**Results for crystals of space group Imm2: volume per atom and density**

The following table gives 8 crystals of space group Imm2 together with their volume per atom and density, as obtained from PET-OMAD-S+D3(BJ) calculations run in UPET. The mean atomic mass, by contrast, is not a result of the calculations. It can be found from the formula.

| crystal | volume per atom (Å³) | density (g/cm³) | mean atomic mass (u) |
|---|---|---|---|
| ScAlB10N12 | 9.177 | 2.62 | 15 |
| ZrHfGa2P4F2 | 18.270 | 5.19 | 57 |
| Zn5TeSeS3 | 20.786 | 5.03 | 63 |
| GaIn2AsN2 | 17.011 | 6.54 | 67 |
| Zn5Te2Se2S | 23.064 | 5.56 | 77 |
| Al2In5SbAs6 | 26.564 | 5.36 | 86 |
| Ga2In3As5 | 25.113 | 5.68 | 86 |
| Cd3Se2S | 26.120 | 5.59 | 88 |

At one end of the range is Al2In5SbAs6, whose volume per atom is largest in the table at 26.564 Å³, and at the other end is ScAlB10N12, whose volume per atom is smallest, at 9.177 Å³. The mean atomic mass follows the volume per atom fairly well here. In most pairs of crystals, the one with the larger volume per atom also has the higher mean atomic mass. Look at ZrHfGa2P4F2 and GaIn2AsN2 to see that the rule is not strict: ZrHfGa2P4F2 has a larger volume per atom (18.270 Å³ against 17.011 Å³), but a lower mean atomic mass (57 u against 67 u).